Here you will find calculated values of the density of states near the Fermi level, net spin moment per atom and degree of spin polarisation near the Fermi level for 10 crystals of space group P4/mmm. The calculations were done with LDA in VASP. All crystal structures in this set come from an earlier relaxation with PBE. Please keep in mind that the mean atomic mass follows from the formula alone and did not come out of the calculations.

```
crystal,mean atomic mass (u),DOS within 0.2 eV of the Fermi level (states/eV per atom),net moment per atom (μB),degree of spin polarisation (%)
Sr2NbFeO6,42,0.278,0.3,43
Al2CoNi,43,0.658,0.0,4
Ta2MnFe,118,0.715,0.2,53
VWN2,66,0.817,0.1,8
Nb2MnFe,74,0.850,0.2,48
V2MnFe,53,1.007,0.1,40
TiFe2Mo,64,1.009,0.4,37
Mn3Fe2Ni5,57,1.039,1.9,60
Fe2Co2N,49,1.084,1.5,22
MnFeW2,120,1.226,0.5,41
```

The largest net spin moment per atom in the table belongs to Mn3Fe2Ni5, at 1.9 μB. The smallest belongs to Al2CoNi, at 0.0 μB. In most cases, a crystal whose net spin moment per atom is larger also has a density of states near the Fermi level that is higher, although there are exceptions. Compare Sr2NbFeO6 with V2MnFe. Although Sr2NbFeO6 has the larger net spin moment per atom (0.3 μB, against 0.1 μB for V2MnFe), its density of states near the Fermi level of 0.278 states/eV per atom is lower than the 1.007 states/eV per atom of V2MnFe.